# Calculated work function and density of states near the Fermi level of films with (11-20) faces that contain carbon

For each of 13 films with (11-20) faces that contain carbon, the workflow calculated the work function and density of states near the Fermi level with r2SCAN, using the unnamed code. The results are collected in the following table. Before these calculations, the crystal structures had been relaxed with a different method, PBE.

```
crystal	crystal structure	film	work function (eV)	DOS within 0.2 eV of the Fermi level (states/eV per atom)
Si5C3(11-20)	R3m	4.8 Å	4.784	0.24
Si3GeSn2C4(11-20)	P3m1	5.2 Å	4.815	0.27
Hf3NbC4(11-20)	R-3m	6.5 Å	3.356	0.36
HfTi3CN3(11-20)	R3m	7.7 Å	3.118	0.37
HfTiCN(11-20)	R3m	9.5 Å	3.218	0.38
VSiC2(11-20)	P3m1	6.3 Å	4.374	0.38
NbMo2CN2(11-20)	P3m1	8.8 Å	4.336	0.40
TaNbCN(11-20)	R3m	9.5 Å	3.770	0.44
Zr2SnC(11-20)	P6_3/mmc	8.4 Å	3.500	0.47
ZrHf3CN3(11-20)	R3m	6.5 Å	3.262	0.47
Nb2WCN2(11-20)	P3m1	8.8 Å	4.297	0.49
TiWCN(11-20)	P3m1	4.4 Å	4.059	0.55
TaVC2(11-20)	R-3m	7.7 Å	4.019	0.55
```

Within this set of crystals, the density of states near the Fermi level does not depend on the work function in any evident manner. The largest work function in this set belongs to Si3GeSn2C4(11-20) (4.815 eV), and the smallest work function belongs to HfTi3CN3(11-20) (3.118 eV). Averaged over the 4 crystals that contain hafnium, the work function is 3.239 eV. For the rest of the table the mean is 4.217 eV.